Calculated formation energy, density and volume per atom for a set of crystals of space group Imm2 that contain ruthenium

The table below collects the formation energy, density and volume per atom of 11 crystals of space group Imm2 that contain ruthenium, all of which were calculated at the SevenNet-0 level with SevenNet.

| crystal | formation energy (eV/atom) | density (g/cm³) | volume per atom (Å³) |
|---|---|---|---|
| Zr2TaRuO8 | -2.635 | 6.58 | 12.45 |
| BaRu2SnO6 | -1.398 | 6.93 | 13.27 |
| RuRe3 | -0.067 | 18.54 | 14.77 |
| BaCaRu2O6 | -1.756 | 6.21 | 12.72 |
| BaSrRu2O6 | -1.767 | 6.66 | 13.05 |
| Pt3Ru | 0.075 | 18.61 | 15.31 |
| Ir3Ru | -0.020 | 19.56 | 14.38 |
| SrRu2PbO6 | -1.397 | 7.81 | 12.61 |
| TiRuGe2O8 | -1.788 | 5.65 | 10.35 |
| SrCaRu2O6 | -1.802 | 5.79 | 12.22 |
| HfTiRuN3 | -1.072 | 9.36 | 10.93 |

At one end of the range of volumes per atom stands Pt3Ru with 15.31 Å³, at the other TiRuGe2O8 with 10.35 Å³. In most of these crystals a larger volume per atom is matched by a higher density, although this holds as a tendency rather than a rule. A counterexample is provided by BaCaRu2O6, whose volume per atom is larger than that of HfTiRuN3 (12.72 Å³ against 10.93 Å³) while its density is lower (6.21 g/cm³ against 9.36 g/cm³). The comparison of BaSrRu2O6 with SrRu2PbO6 also breaks the pattern: with 13.05 Å³ against 12.61 Å³, BaSrRu2O6 has the larger volume per atom of the two, while its density (6.66 g/cm³) is lower than that of SrRu2PbO6 (7.81 g/cm³). The density of a crystal is the mean atomic mass divided by the volume per atom. With the mass in u and the volume in Å³, multiplying by 1.6605 gives the density in g/cm³. For the 7 crystals that contain oxygen, the mean volume per atom comes to 12.38 Å³, and for the remaining crystals to 13.85 Å³.